The band gap and effective electron mass of 8 crystals that contain antimony were computed at the LDA level with GPAW. The table below gives the results. Before these calculations, the structures were relaxed with PBE+D3(BJ). Unlike the other columns, the mean atomic mass came from the formula rather than from the calculations.

<table>
<tr><th>crystal</th><th>band gap (eV)</th><th>mean atomic mass (u)</th><th>electron mass (mₑ)</th></tr>
<tr><td>BiSbSe2I2 (Pmc2_1)</td><td>1.25</td><td>123.7</td><td>0.249</td></tr>
<tr><td>SbAsSeSI2 (Pm)</td><td>1.11</td><td>93.6</td><td>0.268</td></tr>
<tr><td>Sb4Se5S (Pmn2_1)</td><td>0.75</td><td>91.4</td><td>0.371</td></tr>
<tr><td>SbAsS2I2 (Pmc2_1)</td><td>1.17</td><td>85.8</td><td>0.296</td></tr>
<tr><td>Sb8Se5S7 (Pm)</td><td>0.81</td><td>79.7</td><td>0.344</td></tr>
<tr><td>Sb8Se3S9 (Pm)</td><td>0.91</td><td>75.0</td><td>0.392</td></tr>
<tr><td>AgSbBr2F2 (Pmn2_1)</td><td>1.74</td><td>71.2</td><td>0.345</td></tr>
<tr><td>LiNbSb2O6 (P4mm)</td><td>0.51</td><td>43.9</td><td>0.580</td></tr>
</table>

Across the table, the effective electron mass ranged from 0.249 mₑ for BiSbSe2I2 to 0.580 mₑ for LiNbSb2O6. In general, the effective electron mass was smaller where the mean atomic mass was higher. Sb4Se5S and Sb8Se5S7 went against this tendency. Sb4Se5S had the higher mean atomic mass (91.4 u against 79.7 u), yet its effective electron mass (0.371 mₑ) was larger than that of Sb8Se5S7 (0.344 mₑ). The 3 crystals that contain iodine had a mean effective electron mass of 0.271 mₑ. The others had a mean of 0.406 mₑ.

LDA band gaps tend to underestimate the measured gaps.